### Computed net spin moment per atom and density of crystals that contain nickel

The values in the table were obtained from PBE calculations in the unnamed code and cover the net spin moment per atom and density of 10 crystals that contain nickel.

| crystal | net moment per atom (μB) | density (g/cm³) |
|---|---|---|
| FeNi (R-3m) | 1.613 | 8.39 |
| CoNi3Au2Sn2 (Fmmm) | 0.076 | 12.07 |
| FeNi6Os (C2/m) | 0.574 | 10.88 |
| Mn4Fe3Co4Ni4Cu (I4mm) | 1.956 | 8.07 |
| MnFeCo2Ni2Pt2 (P4/mmm) | 1.378 | 12.14 |
| Fe2CoNiB4 (Pm) | 0.169 | 7.18 |
| InFeCo4NiSb (R3m) | 0.989 | 9.20 |
| CrNiTe2 (P-3m1) | 0.667 | 7.57 |
| Co5NiRu (Cm) | 1.236 | 9.48 |
| NiSbO3 (R3) | 0.000 | 6.33 |

No clear connection between the density and the net spin moment per atom was found in this set. With a density of 12.07 g/cm³ for CoNi3Au2Sn2 and 12.14 g/cm³ for MnFeCo2Ni2Pt2, the two crystals were close in density, yet their net spin moment per atom came out clearly apart, at 0.076 μB and 1.378 μB. In this set, the density was highest for MnFeCo2Ni2Pt2, with 12.14 g/cm³, and lowest for NiSbO3, with 6.33 g/cm³.